For this part of the report, 8 films with (010) faces were calculated with PBEsol in VASP, and their mean nearest-neighbour distance and density of states near the Fermi level are given in the table.

| crystal | crystal structure | film | mean nearest-neighbour distance (Å) | DOS within 0.2 eV of the Fermi level (states/eV per atom) |
|---|---|---|---|---|
| PdPtSi(010) | Amm2 | 9.3 Å | 2.4231 | 0.27 |
| Ti2CN(010) | Pmmn | 6.4 Å | 2.0717 | 0.30 |
| TiAl3CuPt(010) | Amm2 | 5.5 Å | 2.5966 | 0.62 |
| TiAl5AgW2(010) | Fmm2 | 20.2 Å | 2.6189 | 0.71 |
| Ca2ZnAg(010) | Amm2 | 8.1 Å | 2.8491 | 0.77 |
| TiAl2CoNi2(010) | Amm2 | 8.1 Å | 2.3512 | 0.77 |
| AgAuPt2(010) | C2/m | 5.6 Å | 2.6986 | 0.86 |
| CoNi3Si2(010) | P2_1/m | 3.7 Å | 2.3104 | 1.12 |

I looked for a link between mean nearest-neighbour distance and density of states near the Fermi level but found none that was clear in these data. Ca2ZnAg(010) had the largest mean nearest-neighbour distance of all the crystals, 2.8491 Å, whereas the mean nearest-neighbour distance of Ti2CN(010) was the smallest, 2.0717 Å.